Each row of the table is one of 10 films with (100) faces, and the columns give the band gap and ionisation energy. These numbers were not measured but calculated, with rSCAN in VASP 6.6.1. The crystal structures used here were relaxed beforehand with a different method, PBE.

```
crystal          crystal structure                   film  band gap (eV)  ionisation energy (eV)
Al2InAs2P(100)                Imm2                  4.1 Å          2.167                   5.845
ZrTiO4(100)                      –  8 Å, O at the surface          3.276                   7.192
SiGeO4(100)                   Cmmm                 12.3 Å          3.181                   8.520
Al3Ga2As5(100)               I-4m2                  4.1 Å          2.072                   5.795
Pb5Se4S(100)                  Immm                  8.7 Å          1.368                   5.015
MgHg2Te2Se(100)              I-4m2                  4.6 Å          1.458                   5.704
Na5SrCaP3(100)               I-4m2                  9.9 Å          0.234                   2.467
Si2SnC3(100)                  Imm2                  9.7 Å          0.498                   5.345
SnSiO4(100)                   P2_1                  9.3 Å          2.980                   8.580
Al3SbAs2(100)                I-4m2                  8.3 Å          1.064                   5.276
```

In this table, a higher ionisation energy mostly comes with a larger band gap. We should read this as a tendency, since not every pair of crystals follows it. We can see an exception when we compare Si2SnC3(100) with Pb5Se4S(100). Si2SnC3(100) has the higher ionisation energy (5.345 eV against 5.015 eV), and yet its band gap of 0.498 eV is smaller than the 1.368 eV of Pb5Se4S(100). Of all the crystals in the table, ZrTiO4(100) has the largest band gap, at 3.276 eV, and Na5SrCaP3(100) has the smallest band gap, at 0.234 eV.